## Density, minimum optical phonon frequency and longitudinal speed of sound of crystals that contain cadmium

Here are density, minimum optical phonon frequency and longitudinal speed of sound of 14 crystals that contain cadmium. Every number comes from a PBE calculation in VASP.

| crystal | structure | density (g/cm³) | min. optical phonon at Γ (cm⁻¹) | longitudinal speed of sound (km/s) |
|---|---|---|---|---|
| CdHgTeS | P-4m2 | 6.3 | 17.1 | 3.09 |
| CdHg4Te5 | I-4m2 | 7.0 | 19.2 | 2.71 |
| Cd2HgTe2S | P3m1 | 6.0 | 21.0 | 3.09 |
| MgCd3Te2S2 | P3m1 | 4.7 | 24.8 | 3.63 |
| Mg3Zn2CdSe6 | P3m1 | 4.2 | 26.1 | 4.17 |
| ZnCdHgTe3 | Cm | 6.2 | 27.5 | 3.06 |
| Cd5Te2SeS2 | I-4m2 | 5.2 | 28.2 | 3.50 |
| RbCdCl3 | cubic perovskite | 3.4 | 35.6 | 3.75 |
| Mg2Cd2TeSe3 | Pmm2 | 4.4 | 35.6 | 3.73 |
| Be4CdSe5 | I-4m2 | 4.6 | 49.0 | 5.09 |
| InCdAg2 | Pmm2 | 9.1 | 56.6 | 3.18 |
| AlInCdO4 | R3m | 5.9 | 69.6 | 5.82 |
| MgZnCdO3 | Imm2 | 5.0 | 81.3 | 5.54 |
| Mg2ZnCdO4 | R3m | 5.6 | 92.4 | 6.55 |

The minimum optical phonon frequency of Mg2ZnCdO4 is the highest in the set (92.4 cm⁻¹), and that of CdHgTeS is the lowest (17.1 cm⁻¹). In most cases, the crystal with the higher minimum optical phonon frequency also has the higher longitudinal speed of sound. InCdAg2 goes against this: its minimum optical phonon frequency is higher than that of Mg3Zn2CdSe6 (56.6 cm⁻¹ against 26.1 cm⁻¹), yet its longitudinal speed of sound is lower (3.18 km/s against 4.17 km/s). The 3 crystals that contain oxygen have a mean minimum optical phonon frequency of 81.1 cm⁻¹, the rest a mean of 31.0 cm⁻¹.